**Table of calculated band gap and volume per atom for crystals that contain germanium**

Calculations with TPSS, carried out in VASP, provided the band gap and volume per atom of the 9 crystals that contain germanium given in the table. Mean atomic masses were obtained from the chemical formulas rather than from the calculations.

```json
[
  {"crystal": "K2GeSnSb2", "structure": "P3m1", "band gap (eV)": 0.24, "volume per atom (Å³)": 34.59, "mean atomic mass (u)": 85.51},
  {"crystal": "Ag2GePbTe4", "structure": "Ama2", "band gap (eV)": 0.47, "volume per atom (Å³)": 31.24, "mean atomic mass (u)": 125.75},
  {"crystal": "GePb5C4", "structure": "Imm2", "band gap (eV)": 0.00, "volume per atom (Å³)": 21.77, "mean atomic mass (u)": 115.67},
  {"crystal": "GeO2", "structure": "Fd-3m", "band gap (eV)": 3.06, "volume per atom (Å³)": 20.99, "mean atomic mass (u)": 34.88},
  {"crystal": "ZrHfSiGe", "structure": "Pm", "band gap (eV)": 0.00, "volume per atom (Å³)": 17.74, "mean atomic mass (u)": 92.61},
  {"crystal": "YMn6Ge4Sn2", "structure": "P-6m2", "band gap (eV)": 0.00, "volume per atom (Å³)": 15.15, "mean atomic mass (u)": 72.81},
  {"crystal": "ScTaGe2O6", "structure": "Fm-3m", "band gap (eV)": 1.63, "volume per atom (Å³)": 12.95, "mean atomic mass (u)": 46.72},
  {"crystal": "Ca2GeO4", "structure": "I4/mmm", "band gap (eV)": 3.07, "volume per atom (Å³)": 12.01, "mean atomic mass (u)": 30.97},
  {"crystal": "ZrGeO4", "structure": "Cmmm", "band gap (eV)": 1.42, "volume per atom (Å³)": 11.42, "mean atomic mass (u)": 37.98}
]
```

In general, a larger band gap is accompanied by a lower mean atomic mass. One deviation from the trend is found when Ag2GePbTe4 is compared with YMn6Ge4Sn2: with a larger band gap (0.47 eV against 0.00 eV), Ag2GePbTe4 nevertheless has a mean atomic mass that is higher (125.75 u against 72.81 u). Averaged over the 4 crystals that contain oxygen, the band gap is 2.29 eV. For the other crystals, the average is 0.14 eV.

Calculations of this kind do not show whether all of these crystals can be made, and some of them exist only on paper.